Results for crystals that contain phosphorus: minimum optical phonon frequency, mean nearest-neighbour distance and maximum zone-centre phonon frequency without LO shift

For 11 crystals that contain phosphorus, I calculated the minimum optical phonon frequency, mean nearest-neighbour distance and maximum zone-centre phonon frequency without LO shift with LDA as implemented in CP2K. The results are collected in the following table.

| crystal | structure | min. optical phonon at Γ (cm⁻¹) | mean nearest-neighbour distance (Å) | max. phonon at Γ, no LO shift (cm⁻¹) |
|---|---|---|---|---|
| AlP | P6_3/mmc | −260 | 2.33 | 469 |
| Cd2PI | P3m1 | 28 | 2.58 | 304 |
| In3BiAsP | Imm2 | 31 | 2.64 | 288 |
| BiPTe2S | R3m | 39 | 2.80 | 286 |
| In2SbP | R3m | 40 | 2.60 | 303 |
| In3Sb2P | Imm2 | 41 | 2.62 | 311 |
| In2CuPSe2 | I-4m2 | 49 | 2.45 | 320 |
| Al4P3N | Amm2 | 99 | 2.13 | 562 |
| B5As2P3 | R3m | 109 | 1.96 | 811 |
| FeP | NiAs type | 156 | 2.25 | 379 |
| Mn2P | I4/mcm | 205 | 2.24 | 527 |

The maximum zone-centre phonon frequency without LO shift and the mean nearest-neighbour distance mostly move in opposite directions in this table: a higher maximum zone-centre phonon frequency without LO shift usually goes with a smaller mean nearest-neighbour distance. This does not hold for AlP and FeP. Although the maximum zone-centre phonon frequency without LO shift of AlP is higher (469 cm⁻¹ compared with 379 cm⁻¹), its mean nearest-neighbour distance of 2.33 Å is larger than the 2.25 Å of FeP.

Following common practice, I report imaginary phonon frequencies as negative numbers in the table. Any such value indicates that the structure is not stable in this form.